This table gives 7 crystals of space group P3m1 and their formation energy and mean nearest-neighbour distance. All values come from PBEsol calculations run in VASP.

| crystal | formation energy (eV/atom) | mean nearest-neighbour distance (Å) |
|---|---|---|
| MgZn2Cd3O6 | -1.4155 | 2.0480 |
| BaTiCO | -1.1753 | 2.0675 |
| MgZnAsF | -1.0856 | 2.1486 |
| Ti3Nb3Si2C4 | -0.7901 | 2.2292 |
| GePb2S3 | -0.4328 | 2.8280 |
| AlIn3PN3 | -0.1905 | 2.1152 |
| In5AgAu6 | 0.0018 | 2.8659 |

- Most crystals with a higher formation energy also show a larger mean nearest-neighbour distance.
- AlIn3PN3 and Ti3Nb3Si2C4 are an exception. AlIn3PN3 has the higher formation energy (-0.1905 eV/atom against -0.7901 eV/atom). Yet its mean nearest-neighbour distance is smaller, at 2.1152 Å against 2.2292 Å.
- The mean nearest-neighbour distance ranges from 2.0480 Å for MgZn2Cd3O6 to 2.8659 Å for In5AgAu6.